Calculations with LDA in VASP 6.6.1 gave the band gap and lattice parameter a shown here. The set covers 6 crystals of space group Fd-3m that contain sulfur.

```
crystal,band gap (eV),a (Å)
SnS2,0.92,10.25
NaLi3S2,3.19,11.51
HfS2,0.23,10.09
NaAg3S2,1.01,12.03
NaAu3S2,0.16,12.28
K3NaS2,1.67,13.90
```

Sorting by band gap does not sort the lattice parameter a in any clear way. The band gap is largest for NaLi3S2 and smallest for NaAu3S2. The two values are 3.19 eV and 0.16 eV.

The band gaps here come from LDA. They are usually smaller than measured values.